### Mean nearest-neighbour distance and band gap of crystals that contain aluminium, a worked exercise

For this exercise we take 6 crystals that contain aluminium and tabulate their mean nearest-neighbour distance and band gap. Every value was calculated with PBEsol, using VASP.

| crystal | mean nearest-neighbour distance (Å) | band gap (eV) |
|---|---|---|
| Y2AlIn3N6 (Amm2) | 2.18 | 0.58 |
| Y3AlGaIn3N8 (C222) | 2.21 | 0.71 |
| Al2Ga2AsP3 (R3m) | 2.37 | 1.09 |
| AlGa7SbAs5P2 (Pm) | 2.42 | 0.23 |
| AlGa2In2Sb5 (C222_1) | 2.70 | 0.00 |
| AlAg4 (R-3m) | 2.79 | 0.00 |

The mean nearest-neighbour distance and the band gap broadly move in opposite directions: the crystals with a larger mean nearest-neighbour distance are, for the most part, those with a smaller band gap. Compare Al2Ga2AsP3 with Y2AlIn3N6. The mean nearest-neighbour distance of Al2Ga2AsP3 is larger (2.37 Å against 2.18 Å), while its band gap is larger (1.09 eV against 0.58 eV).